Table of density and volume per atom for crystals that contain strontium

The table below holds the density and volume per atom of 14 crystals that contain strontium. All values were calculated with WC in SIESTA.

```
crystal                 density (g/cm³)  volume per atom (Å³)
SrAg5 (P6/mmm)                    8.210                  21.1
SrHfO3 (R3m)                      7.566                  13.8
Sr2TaBiO6 (Amm2)                  6.552                  16.8
Sr2ZrHfO6 (P4/mmm)                6.411                  14.0
Sr4HfTiNb2O12 (I4/mmm)            6.130                  12.9
Sr2NbSnO6 (P4/mmm)                5.887                  13.6
Sr2TiSnO6 (Fm-3m)                 5.707                  12.7
BaSrTi2O6 (Fm-3m)                 5.639                  12.3
BaSrO4 (Cmmm)                     5.343                  15.0
Sr2ZrTiO6 (I4/m)                  5.323                  12.8
SrMn4O8 (R-3m)                    4.477                  12.4
SrH2 (Pnma)                       3.477                  14.3
SrSi2 (P4_332)                    3.449                  23.1
SrC2 (P-1)                        3.314                  18.6
```

No clear relation between density and volume per atom emerges from the table. The density of a crystal follows from its mean atomic mass in u divided by its volume per atom in Å³, times 1.6605 for a result in g/cm³. Of the crystals listed, SrSi2 has the largest volume per atom, at 23.1 Å³, and BaSrTi2O6 the smallest volume per atom, at 12.3 Å³. Among the crystals, 10 contain oxygen. Their mean volume per atom is 13.6 Å³, that of the others 19.3 Å³. Nearly equal in density (3.477 g/cm³ and 3.449 g/cm³), SrH2 and SrSi2 differ clearly in volume per atom (14.3 Å³ and 23.1 Å³).